Point defects in crystals that contain indium: calculated gap between filled and empty levels and maximum atomic spin moment

We compute the gap between filled and empty levels and maximum atomic spin moment of 12 point defects in crystals that contain indium with HSE06, using VASP, and collect the results in the table below. All calculations use structures that we first relax with PBEsol.

```
crystal     crystal structure                                               defect  gap between filled and empty levels (eV)  max. spin moment of an atom (μB)
In3SbAsP                 Imm2                           Sn-doped, cell of 30 atoms                                       0.0                               0.1
AlInO2               P6_3/mmc                           Pt-doped, cell of 32 atoms                                       0.0                               0.1
GaInP2                   P3m1  P vacancy (next to 3 Ga and 1 In), cell of 35 atoms                                       0.0                               0.1
GaInSb2                  P3m1                  Sb-on-In antisite, cell of 36 atoms                                       0.0                               0.0
AlInCu2O4               P-6m2                                              12.5% N                                       0.0                               0.4
Mg2AlIn3O8               R-3m                         In vacancy, cell of 27 atoms                                       0.0                               0.5
YScInN3                  P3m1                          Y vacancy, cell of 23 atoms                                       0.0                               0.3
AlGaIn2O6               P-6m2                         In vacancy, cell of 29 atoms                                       0.2                               0.4
InTe                        –                                      5.56% Pb, sheet                                       0.4                               0.1
InSb              zinc blende                                             12.5% Gd                                       0.6                               6.9
Al4InSb5                  R3m                           Ti-doped, cell of 30 atoms                                       0.8                               0.9
AlInO3               P6_3/mmc                         Al vacancy, cell of 29 atoms                                       0.8                               0.6
```

The gap between filled and empty levels and the maximum atomic spin moment follow a common trend: where the gap between filled and empty levels is larger, the maximum atomic spin moment is usually larger too. InTe with 5.56% Pb and the In vacancy in Mg2AlIn3O8 illustrate a departure: the gap between filled and empty levels is 0.4 eV for InTe with 5.56% Pb and 0.0 eV for the In vacancy in Mg2AlIn3O8, but the maximum atomic spin moment of InTe with 5.56% Pb (0.1 μB) is smaller than that of the In vacancy in Mg2AlIn3O8 (0.5 μB). Averaged over the 4 crystals that contain antimony, the maximum atomic spin moment is 2.0 μB. The other crystals give a mean of 0.3 μB. The maximum atomic spin moment ranges from 0.0 μB for the Sb-on-In antisite in GaInSb2 to 6.9 μB for InSb with 12.5% Gd.